For 8 crystals that contain arsenic, the mean nearest-neighbour distance, formation energy and density were calculated with PBE using VASP, and the results are given below. The column for mean atomic mass follows from the formula of each crystal and does not depend on the calculations.

```json
[
  {"crystal": "Ag3Bi2AsSe6 (P-3m1)", "mean atomic mass (u)": 107.5, "mean nearest-neighbour distance (Å)": 2.87, "formation energy (eV/atom)": -0.19, "density (g/cm³)": 7.418},
  {"crystal": "GaIn5Sb2As4 (Pm)", "mean atomic mass (u)": 98.9, "mean nearest-neighbour distance (Å)": 2.65, "formation energy (eV/atom)": -0.20, "density (g/cm³)": 5.334},
  {"crystal": "Ca3Ag3AsP2 (P-6)", "mean atomic mass (u)": 64.5, "mean nearest-neighbour distance (Å)": 2.78, "formation energy (eV/atom)": -0.78, "density (g/cm³)": 5.173},
  {"crystal": "AlIn3As4 (R3m)", "mean atomic mass (u)": 83.9, "mean nearest-neighbour distance (Å)": 2.60, "formation energy (eV/atom)": -0.28, "density (g/cm³)": 4.971},
  {"crystal": "Al4InSb4As (R3m)", "mean atomic mass (u)": 78.5, "mean nearest-neighbour distance (Å)": 2.65, "formation energy (eV/atom)": -0.18, "density (g/cm³)": 4.340},
  {"crystal": "Sr2Zr2As3Cl3 (Amm2)", "mean atomic mass (u)": 68.9, "mean nearest-neighbour distance (Å)": 2.76, "formation energy (eV/atom)": -1.34, "density (g/cm³)": 4.211},
  {"crystal": "BaMg2As2 (P-3m1)", "mean atomic mass (u)": 67.2, "mean nearest-neighbour distance (Å)": 2.85, "formation energy (eV/atom)": -0.95, "density (g/cm³)": 4.049},
  {"crystal": "KMg4AsO3 (P-6m2)", "mean atomic mass (u)": 28.8, "mean nearest-neighbour distance (Å)": 2.15, "formation energy (eV/atom)": -1.69, "density (g/cm³)": 2.636}
]
```

Among these crystals, the formation energy is highest for Al4InSb4As (-0.18 eV/atom) and lowest for KMg4AsO3 (-1.69 eV/atom). The formation energy and the mean atomic mass tend to rise together: a higher formation energy usually goes with a higher mean atomic mass. The tendency does not hold for Ca3Ag3AsP2 and Sr2Zr2As3Cl3. Although the formation energy of Ca3Ag3AsP2 is higher (-0.78 eV/atom against -1.34 eV/atom), its mean atomic mass is lower (64.5 u against 68.9 u). For the 3 crystals that contain indium, the mean formation energy comes to -0.22 eV/atom. The remaining crystals have a mean of -0.99 eV/atom. Volumes calculated with PBE are usually slightly larger than measured ones, which makes the densities slightly too low. Whether all of these crystals can be made is not shown by the calculations, and some exist only on paper.